Each of the 7 point defects in crystals that contain antimony in the table has its defect formation energy, maximum gap near the Fermi level, maximum shift of a host atom and outward shift of the neighbours from a calculation with PBE, run in VASP 6.6.1.

| crystal | crystal structure | defect | defect formation energy (eV) | max. gap near the Fermi level (eV) | max. shift of a host atom (Å) | mean outward shift of neighbours (Å) |
|---|---|---|---|---|---|---|
| BiSbO4 | C2/c | Sb-on-Bi antisite, cell of 36 atoms | -0.036 | 2.3 | 0.090 | -0.02 |
| PbSb2O6 | P-31m | Sb vacancy, cell of 26 atoms | 11.718 | 1.4 | 0.270 | 0.21 |
| Al2SbAs | R3m | As-on-Al antisite (next to 3 As and 1 Sb), cell of 28 atoms | 1.629 | 0.8 | 0.180 | 0.13 |
| Al3InSb2AsP | Pmm2 | Al-on-In antisite, cell of 32 atoms | -0.394 | 0.5 | 0.143 | -0.14 |
| Al3GaSbAs2P | Amm2 | Ga-on-Al antisite (next to 2 As and 2 P), cell of 32 atoms | 0.358 | 0.4 | 0.016 | 0.01 |
| B2SbAs | R3m | As vacancy, cell of 27 atoms | 5.383 | 0.3 | 0.318 | 0.23 |
| BiSbTe3 | – | Te vacancy (next to 3 Bi and 3 Sb), sheet, cell of 19 atoms | 1.648 | 0.3 | 0.477 | -0.12 |

Crystals with a higher defect formation energy mostly have a larger outward shift of the neighbours as well. The tendency does not hold for the Te vacancy in BiSbTe3 and the Ga-on-Al antisite in Al3GaSbAs2P. The defect formation energy of the Te vacancy in BiSbTe3 is higher (1.648 eV against 0.358 eV), but its outward shift of the neighbours is smaller (-0.12 Å against 0.01 Å). For the As-on-Al antisite in Al2SbAs and the Te vacancy in BiSbTe3, the defect formation energies almost match at 1.629 eV and 1.648 eV, yet the outward shifts of the neighbours are clearly apart, 0.13 Å against -0.12 Å.

Defect energies here are for neutral defects, with atoms exchanged against the pure elements.